Each of the 9 sheets that contain lead in the table was calculated with LDA in SIESTA, and the columns give the energy above the bulk and minimum direct gap that came out.

```json
[
  {"crystal": "SnPb2O3", "form": "2 layers", "energy above the bulk (J/m²)": 0.440, "minimum direct gap (eV)": 1.70},
  {"crystal": "PbSeO3", "form": "single layer", "energy above the bulk (J/m²)": 0.873, "minimum direct gap (eV)": 3.55},
  {"crystal": "MgPbO2", "form": "2 layers", "energy above the bulk (J/m²)": 0.293, "minimum direct gap (eV)": 2.25},
  {"crystal": "Sn3PbO4", "form": "single layer", "energy above the bulk (J/m²)": 0.567, "minimum direct gap (eV)": 2.71},
  {"crystal": "PbI2", "form": "single layer", "energy above the bulk (J/m²)": 0.167, "minimum direct gap (eV)": 2.92},
  {"crystal": "PbF4", "form": "2 layers", "energy above the bulk (J/m²)": 0.484, "minimum direct gap (eV)": 2.01},
  {"crystal": "PbSe", "form": "3 layers", "energy above the bulk (J/m²)": 0.471, "minimum direct gap (eV)": 0.90},
  {"crystal": "PbBi2Te4", "form": "single layer", "energy above the bulk (J/m²)": 0.381, "minimum direct gap (eV)": 1.29},
  {"crystal": "CdPbTe2", "form": "3 layers", "energy above the bulk (J/m²)": 0.352, "minimum direct gap (eV)": 0.71}
]
```

In the energy above the bulk column the two ends are PbSeO3 and PbI2: PbSeO3 has the highest energy above the bulk with 0.873 J/m², and PbI2 the lowest energy above the bulk with 0.167 J/m². We looked for a trend between the energy above the bulk and the minimum direct gap here and found none worth stating.